Calculations with PBEsol in the unnamed plane-wave code give the lattice parameter c and Poisson's ratio of the 15 crystals of space group P-62m that contain germanium listed below.

```
crystal      c (Å)  Poisson's ratio
AlFe6Ge2     2.658            0.385
TiMoGe       3.275            0.341
TiWGe        3.274            0.340
Fe6Ge2C      2.886            0.338
TiRuGe       3.565            0.319
TiVGe        3.316            0.318
TiTaGe       3.558            0.292
TiNbGe       3.560            0.291
TiNiGe       3.673            0.288
Ti3Ta3SiGe2  3.560            0.285
Ti3Nb3SiGe2  3.569            0.282
ScNiGe       3.906            0.266
ZrTiGe       3.694            0.252
Zr3Ti3SiGe2  3.709            0.251
YAgGe        4.180            0.249
```

The highest Poisson's ratio belongs to AlFe6Ge2 (0.385), the lowest Poisson's ratio to YAgGe (0.249). As a rule, though not without exceptions, a higher Poisson's ratio goes with a smaller lattice parameter c in this table.

TiMoGe and Fe6Ge2C go against the tendency. With 0.341 against 0.338, the Poisson's ratio of TiMoGe is higher, while its lattice parameter c, 3.275 Å, is larger than that of Fe6Ge2C, 2.886 Å. The series TiVGe 0.318, TiNbGe 0.291, TiTaGe 0.292 replaces one element by the next one down its group. The Poisson's ratio does not change in one direction along it.